# Computed ionisation energy, electron affinity and band gap of selected films with (11-20) faces

Calculations were carried out with VASP 6.6.1 at the r2SCAN level for 14 films with (11-20) faces. The ionisation energy, electron affinity and band gap obtained are listed below. The geometries used were obtained from a preceding relaxation with PBEsol.

\begin{tabular}{lrrrrr}
\hline
crystal & crystal structure & film & ionisation energy (eV) & electron affinity (eV) & band gap (eV) \\
\hline
MgSiN2(11-20) & P3m1 & 6.2 Å & 5.1 & 2.8 & 2.30 \\
HgP2(11-20) & P6\_3/mmc & 4.9 Å & 4.9 & 3.7 & 1.17 \\
GeSn(11-20) & wurtzite & 4.3 Å, H-capped & 5.5 & 2.8 & 2.69 \\
Al3In2P5(11-20) & R3m & 6.0 Å & 5.7 & 4.9 & 0.82 \\
Ga2AsN(11-20) & R3m & 3.6 Å & 5.7 & 3.3 & 2.41 \\
Al4GaP5(11-20) & R3m & 3.9 Å & 6.2 & 3.7 & 2.48 \\
Ga4InSbAs4(11-20) & R3m & 8.3 Å & 5.1 & 3.9 & 1.14 \\
SiSn(11-20) & P3m1 & 6.4 Å, H-capped & 4.9 & 3.2 & 1.68 \\
SnPbSeS(11-20) & R3m & 4.2 Å & 4.9 & 3.3 & 1.60 \\
TaAgO3(11-20) & R-3c & 5.5 Å & 5.7 & 3.1 & 2.59 \\
Mg3P2(11-20) & P-3m1 & 8.3 Å & 4.5 & 3.1 & 1.40 \\
B2PN(11-20) & P3m1 & 8.6 Å & 4.8 & 3.7 & 1.05 \\
Al3AsP2(11-20) & P3m1 & 7.8 Å & 5.9 & 4.3 & 1.57 \\
GaIn4As5(11-20) & R3m & 8.5 Å & 5.2 & 3.9 & 1.25 \\
\hline
\end{tabular}

The band gap and the electron affinity are found to change in opposite directions in most cases. Al4GaP5(11-20) goes against this: its band gap is larger than that of Mg3P2(11-20) (2.48 eV against 1.40 eV), yet its electron affinity is larger (3.7 eV against 3.1 eV).